I calculated the volume per atom and lattice parameter c of 9 crystals of space group P-31m with PBE+U, using VASP 6.6.1, and collect the results in the table below.

```
crystal      volume per atom (Å³)  c (Å)
LiFe2IO6                    11.09   4.98
K2Ni2Ge2O7                  12.46   6.80
Cs2Ni4O7                    13.64   6.97
LiCr2IO6                    10.88   4.98
K2Mn2Si2O7                  12.58   6.78
K2Ni2Sn2O7                  14.02   7.10
Cs2Ni2Ge2O7                 13.86   7.00
Cs2Fe2Si2O7                 13.60   6.81
K2Ni2Si2O7                  11.55   6.61
```

As a rule, though not without exception, a crystal with a larger volume per atom also has a larger lattice parameter c here. This does not hold for K2Mn2Si2O7 and K2Ni2Ge2O7. Although K2Mn2Si2O7 has the larger volume per atom (12.58 Å³ against 12.46 Å³), its lattice parameter c (6.78 Å) is smaller than that of K2Ni2Ge2O7 (6.80 Å). The lattice parameter c increases steadily along the series K2Ni2Si2O7 6.61 Å, K2Ni2Ge2O7 6.80 Å, K2Ni2Sn2O7 7.10 Å, in which a single element moves down its group.